## Films with (0001) faces: surface energy, work function and density of states near the Fermi level

The following table holds calculated surface energy, work function and density of states near the Fermi level for 16 films with (0001) faces. SIESTA 5.4.2 was used with PBE for all of them.

| crystal | crystal structure | film | surface energy (J/m²) | work function (eV) | DOS within 0.2 eV of the Fermi level (states/eV per atom) |
|---|---|---|---|---|---|
| Ni(0001) | hcp | 6.1 Å | 2.30 | 4.81 | 2.1 |
| Ti2O3(0001) | R-3c | 9.3 Å | 1.64 | 2.60 | 1.1 |
| TiC(0001) | P6_3/mmc | 17.2 Å | 1.83 | 3.81 | 0.2 |
| Re(0001) | P6_3/mmc | 6.7 Å | 3.13 | 4.88 | 1.1 |
| Ni3Sn(0001) | P6_3/mmc | 4.3 Å | 1.65 | 4.46 | 1.5 |
| Fe3Co2(0001) | R-3m | 12.3 Å | 2.89 | 3.97 | 0.8 |
| Co3Ir(0001) | P6_3/mmc | 4.1 Å | 2.44 | 4.82 | 1.0 |
| In3Pd2(0001) | P-3m1 | 5.6 Å | 0.80 | 4.12 | 0.5 |
| Rh3W(0001) | P6_3/mmc | 8.7 Å | 2.58 | 5.00 | 1.2 |
| Sc(0001) | hcp | 20.6 Å | 1.38 | 2.64 | 2.3 |
| ScHf3(0001) | P6_3/mmc | 7.6 Å | 1.88 | 3.57 | 1.9 |
| Ni3S2(0001) | R32 | 4.7 Å | 1.40 | 5.05 | 1.4 |
| Mg3Au(0001) | P-3c1 | 4.3 Å | 0.93 | 2.55 | 0.5 |
| FeCo2(0001) | CdI2 type | 18.5 Å | 2.57 | 4.65 | 1.2 |
| Al(0001) | P6_3/mmc | 11.6 Å | 0.89 | 3.87 | 0.5 |
| Lu(0001) | hcp | 8.2 Å | 1.25 | 2.65 | 1.9 |

Sc(0001) has the highest density of states near the Fermi level, with 2.3 states/eV per atom. TiC(0001) has the lowest, with 0.2 states/eV per atom. The density of states near the Fermi level does not tell us much about the surface energy here. Take the 3 crystals that contain nickel. Their densities of states near the Fermi level average 1.7 states/eV per atom. The remaining crystals average 1.1 states/eV per atom.